The mean nearest-neighbour distance, ionisation energy, minimum direct gap and electron affinity shown here were calculated for 10 films that contain tellurium with SIESTA 5.4.2 at the AM05 level.

```
crystal              crystal structure                    film  mean nearest-neighbour distance (Å)  ionisation energy (eV)  minimum direct gap (eV)  electron affinity (eV)
Cd3TeSeS(010)                       Cm                   4.3 Å                                 2.55                   5.705                     2.27                    3.43
MgTe(10-10)                  NiAs type                  11.0 Å                                 2.94                   5.584                     1.62                    4.16
Cd3Hg3Te2S4(11-20)                   –   7 Å, S at the surface                                 2.64                   5.517                     0.75                    4.76
Cd3Hg3Te2Se4(11-20)                  –  7 Å, Se at the surface                                 2.71                   5.447                     0.97                    4.47
HgCdTe2(11-20)                    P3m1                   4.6 Å                                 2.76                   5.326                     2.28                    3.05
ZnTe(11-20)                   wurtzite                  10.7 Å                                 2.62                   5.208                     2.15                    3.06
Hg2TeS(11-20)                      R3m                   4.4 Å                                 2.56                   5.201                     1.74                    3.46
Zn5TeSe2S2(100)                  I-4m2                   6.1 Å                                 2.39                   5.055                     1.78                    3.37
PtTe2(10-10)                 CdI2 type                   3.5 Å                                 2.65                   4.726                     1.14                    4.23
KInTe2(101)                     I4/mcm                   8.5 Å                                 2.96                   4.555                     1.43                    3.22
```

No crystal in the table exceeds the electron affinity of Cd3Hg3Te2S4(11-20), 4.76 eV, and none falls below that of HgCdTe2(11-20), 3.05 eV. Crystals with larger minimum direct gaps mostly have smaller electron affinities. The trend does not always hold. Cd3TeSeS(010) has a larger minimum direct gap than KInTe2(101) (2.27 eV against 1.43 eV), yet its electron affinity is larger: 3.43 eV compared with 3.22 eV.